For 11 films that contain niobium I calculated the surface energy and mean nearest-neighbour distance with PET-MAD-S 1.6, using UPET 0.3.1. The results are in the table.

```
crystal         crystal structure    film  surface energy (J/m²)  mean nearest-neighbour distance (Å)
NbInSi2(11-20)                R3m   3.4 Å                    0.9                                 2.51
NbWO4(010)                   Cmmm  14.1 Å                    1.4                                 1.97
Zr2NbCN2(010)                Imm2   6.8 Å                    1.5                                 2.21
NbGaC2(11-20)               P-3m1   5.3 Å                    1.9                                 2.00
TaNbSi2(010)                 Amm2   8.2 Å                    2.3                                 2.58
NbAs(100)                  I4_1md   6.9 Å                    2.4                                 2.56
NbMoCN(11-20)              P6_3mc   7.3 Å                    2.9                                 2.10
NbMo(100)                    Cmmm   9.7 Å                    2.9                                 2.71
Nb3CN2(010)                  Amm2  18.3 Å                    3.0                                 2.07
Nb2VN3(100)                Pmn2_1   4.4 Å                    3.2                                 2.04
TaNbC(11-20)                 P3m1   6.2 Å                    3.6                                 2.11
```

The surface energy did not follow the mean nearest-neighbour distance in any clear way here. TaNbC(11-20) had the highest surface energy in the table (3.6 J/m²), and NbInSi2(11-20) had the lowest surface energy (0.9 J/m²).